## Volume per atom, density and density of states near the Fermi level for crystals of space group Pm that contain platinum

This table collects 19 crystals of space group Pm that contain platinum together with their volume per atom, density and density of states near the Fermi level. The values come from calculations with PBE, run in VASP. One column is different from the rest: the mean atomic mass follows from the formula and is not a calculated result.

```
crystal      volume per atom (Å³)  density (g/cm³)  mean atomic mass (u)  DOS within 0.2 eV of the Fermi level (states/eV per atom)
Ti4PtSi3                    15.70            6.226                 58.85                                                       0.80
Al4Ni3Pt                    13.05            7.621                 59.89                                                       0.36
ZrTi2PtSi4                  15.63            6.567                 61.80                                                       0.45
TiPd2PtSi4                  15.24            7.739                 71.02                                                       0.55
Al4CoNiPt2                  14.05            9.099                 76.96                                                       0.42
Zr4PtSi3                    18.48            7.235                 80.53                                                       0.69
Co2Pt2Si3Ge                 13.87            9.950                 83.11                                                       0.25
Pd2PtWSi4                   15.12            9.666                 88.01                                                       0.42
V4CoNiPt2                   13.32           11.091                 88.94                                                       0.97
HfCoPt2Si4                  15.38            9.983                 92.49                                                       0.37
NiPdPt2Ge4                  16.07           10.927                105.72                                                       0.31
PdPt3Si3Ge                  15.67           11.241                106.07                                                       0.27
Zn3Ga2Pt3                   15.21           12.565                115.10                                                       0.33
NiPtIr2Ge4                  15.67           12.302                116.09                                                       0.20
PdPt3Ge4                    16.85           12.102                122.77                                                       0.27
Hf4PtSi3                    17.93           11.501                124.16                                                       0.58
Ga2Cd3Pt3                   20.02           11.012                132.74                                                       0.42
Cd3Pt3SnSb                  21.37           11.296                145.37                                                       0.28
Mg2Hg3Pt3                   19.37           13.242                154.45                                                       0.43
```

Of all the crystals in the table, Mg2Hg3Pt3 has the highest density, 13.242 g/cm³, and Ti4PtSi3 has the lowest, 6.226 g/cm³. Crystals with a higher density mostly have a higher mean atomic mass as well. The trend is not followed by Zn3Ga2Pt3 and Ga2Cd3Pt3. The density of Zn3Ga2Pt3 is higher (12.565 g/cm³, against 11.012 g/cm³ for Ga2Cd3Pt3), while the mean atomic mass of Zn3Ga2Pt3, at 115.10 u, is lower than the 132.74 u of Ga2Cd3Pt3. Although its atoms are heavier, Ga2Cd3Pt3 is less dense than Zn3Ga2Pt3. The reason is the volume per atom: 20.02 Å³ for Ga2Cd3Pt3 against 15.21 Å³ for Zn3Ga2Pt3. Since density is mean atomic mass over volume per atom, that is all there is to it.